**Calculated minimum direct gap and effective electron mass for crystals of space group R3**

The minimum direct gap and effective electron mass given here for 7 crystals of space group R3 are results of PBE calculations carried out with GPAW. Relaxation of the crystal structures had been carried out with LDA in advance. The mean atomic mass is not a calculated result but follows from the formula.

| crystal | minimum direct gap (eV) | electron mass (mₑ) | mean atomic mass (u) |
|---|---|---|---|
| Sc2TiZnO6 | 3.526 | 1.912 | 29.92 |
| Al2GaInO6 | 3.398 | 0.325 | 33.45 |
| Na2TaNbO6 | 2.807 | 0.641 | 41.58 |
| Ga3InO6 | 2.584 | 0.218 | 42.00 |
| AlIn3O6 | 2.114 | 0.224 | 46.74 |
| Li2NbBiO6 | 1.804 | 0.641 | 41.18 |
| Cd2GeSnO6 | 1.618 | 0.193 | 51.22 |

A tendency is seen for the effective electron mass to be smaller in crystals whose mean atomic mass is higher. This does not hold for Na2TaNbO6 and Al2GaInO6. The mean atomic mass of Na2TaNbO6 is higher, 41.58 u against 33.45 u, while its effective electron mass is larger, 0.641 mₑ against 0.325 mₑ.

For the 3 crystals that contain indium, the effective electron mass averages 0.256 mₑ. The remaining crystals average 0.847 mₑ. The effective electron mass ranges from 0.193 mₑ for Cd2GeSnO6 to 1.912 mₑ for Sc2TiZnO6.